# Crystals that contain selenium and their band gaps

For 10 crystals that contain selenium, the band gaps were calculated with PBEsol+U, using VASP, and the results are collected in the following table. The calculations use structures that had previously been relaxed with r2SCAN. Unlike the other columns, the mean atomic mass is not calculated but taken from the formula.

| crystal | structure | band gap (eV) | mean atomic mass (u) |
|---|---|---|---|
| NiWSe4 | P2/c | 0.0 | 93.1 |
| Mn2TeSe | P4/mmm | 0.5 | 79.1 |
| MgSc4ZnSe8 | F-43m | 0.5 | 64.4 |
| Zn4TeSe2S | Cm | 1.1 | 72.4 |
| Hg6Te3Se2S | P3m1 | 0.0 | 148.0 |
| InCuSe2 | I-42d | 0.0 | 84.1 |
| Zn2SeS | R3m | 1.8 | 60.4 |
| ZnCdSe2 | Pmn2_1 | 0.8 | 83.9 |
| ZnCu2GeSe4 | Aem2 | 0.2 | 72.6 |
| Cu2SiSe3 | Cc | 0.7 | 65.3 |

- The mean atomic mass of Zn4TeSe2S, 72.4 u, lies close to that of ZnCu2GeSe4, 72.6 u. The band gap, however, is 1.1 eV for Zn4TeSe2S and 0.2 eV for ZnCu2GeSe4.
- In general, a higher mean atomic mass goes together with a smaller band gap.
- Not every pair follows this pattern. For ZnCdSe2 the mean atomic mass is 83.9 u and for MgSc4ZnSe8 it is 64.4 u, so ZnCdSe2 has the higher mean atomic mass, yet the band gap of ZnCdSe2, 0.8 eV, is larger than the 0.5 eV of MgSc4ZnSe8.
- Of the crystals in the table, 5 contain zinc. Their mean band gap is 0.9 eV, and that of the others 0.2 eV.